## Calculated values of density, elastic constant C12 and mean nearest-neighbour distance for crystals of space group P4/mmm

This table collects calculated values of density, elastic constant C12 and mean nearest-neighbour distance for 9 crystals of space group P4/mmm. The calculations used PET-OMat-S as implemented in UPET. The mean atomic mass is not a result of the calculations. It follows directly from the formula.

| crystal | density (g/cm³) | C12 (GPa) | mean nearest-neighbour distance (Å) | mean atomic mass (u) |
|---|---|---|---|---|
| TaNbMo6 | 10.536 | 411.1 | 2.66 | 106.19 |
| Ta2CuRu | 14.072 | 218.2 | 2.71 | 131.63 |
| Ti2NiMo | 7.049 | 155.2 | 2.67 | 62.59 |
| BaFe2PbO6 | 7.289 | 92.4 | 2.14 | 55.22 |
| MgCuPI | 4.894 | 84.0 | 2.73 | 61.43 |
| Zn2FeW | 10.928 | 55.4 | 2.64 | 92.61 |
| MnIn2Ni | 8.588 | 52.3 | 2.76 | 85.82 |
| CsLiCoF4 | 3.800 | 31.2 | 2.20 | 39.25 |
| Al4NiPd | 4.623 | 24.3 | 2.49 | 45.51 |

Among these crystals, TaNbMo6 reaches the highest elastic constant C12. The crystal with the lowest elastic constant C12 is Al4NiPd. Where the elastic constant C12 is higher, the mean atomic mass is usually higher too. Compare BaFe2PbO6 with MnIn2Ni. The elastic constant C12 is 92.4 GPa for BaFe2PbO6 and 52.3 GPa for MnIn2Ni. The mean atomic mass, however, is 55.22 u for BaFe2PbO6 and 85.82 u for MnIn2Ni, so it is lower for BaFe2PbO6. The tendency also fails for Ti2NiMo and Zn2FeW. The elastic constant C12 is higher for Ti2NiMo (155.2 GPa) than for Zn2FeW (55.4 GPa). The mean atomic mass, by contrast, is lower for Ti2NiMo (62.59 u) than for Zn2FeW (92.61 u).